This table collects 12 crystals that contain iodine. Their shear modulus, band gap and transverse speed of sound were calculated with Quantum ESPRESSO at the PBEsol level.

| crystal | structure | shear modulus (GPa) | band gap (eV) | transverse speed of sound (km/s) |
|---|---|---|---|---|
| K2MgI4 | I4/mmm | 5 | 2.502 | 1.24 |
| InTlAg2I4 | I422 | 9 | 0.739 | 1.17 |
| Cs4I3Cl | Im-3m | 8 | 3.965 | 1.35 |
| TlI | rock salt | 7 | 1.754 | 1.05 |
| CuI | zinc blende | 17 | 1.166 | 1.66 |
| Cu2IBr | P-4m2 | 15 | 0.716 | 1.59 |
| KNaI2 | P4/mmm | 7 | 3.423 | 1.45 |
| Cs4IBr3 | Pm-3m | 5 | 4.074 | 1.18 |
| Cs2AgBiI4Br2 | I4/mmm | 9 | 0.732 | 1.31 |
| Ca2SbI | R-3m | 16 | 1.009 | 1.98 |
| Na4H3I | Pm-3m | 12 | 2.849 | 2.44 |
| CsRb3I4 | Pm-3m | 5 | 3.750 | 1.17 |

The largest band gap in this set belongs to Cs4IBr3 (4.074 eV). The smallest belongs to Cu2IBr (0.716 eV). As a rule of thumb for this set, the larger the band gap, the lower the shear modulus, with some exceptions. The trend does not hold for Cs4I3Cl and K2MgI4. Cs4I3Cl has a larger band gap than K2MgI4 (3.965 eV and 2.502 eV). Its shear modulus of 8 GPa is still higher than the 5 GPa of K2MgI4. If you split the table, the 4 crystals that contain caesium come to a mean band gap of 3.130 eV, compared with 1.770 eV for the rest.